# Calculated volume per atom and density of crystals of space group Cmmm

For this part of the work we calculated the volume per atom and density of 8 crystals of space group Cmmm, using RPBE as implemented in VASP 6.6.1, and the results are collected in the table below. No calculation stands behind the mean atomic mass, which we obtained from the formula of each crystal.

```
crystal  volume per atom (Å³)  mean atomic mass (u)  density (g/cm³)
TiVSi2                 14.080                    39            4.569
TiSnO4                 11.928                    38            5.350
GeSnO4                 11.419                    43            6.189
NbMo                   17.054                    94            9.195
HfWO4                  12.396                    71            9.518
TaNb                   18.534                   137           12.268
NbW                    17.183                   138           13.373
AgRe                   16.547                   147           14.756
```

There is a general tendency for the mean atomic mass to be higher where the volume per atom is larger, even if not every crystal follows it. This tendency does not hold everywhere. TaNb has a larger volume per atom than AgRe (18.534 Å³ against 16.547 Å³), yet its mean atomic mass of 137 u is lower than the 147 u of AgRe. The largest volume per atom in the table belongs to TaNb (18.534 Å³), and the smallest to GeSnO4 (11.419 Å³).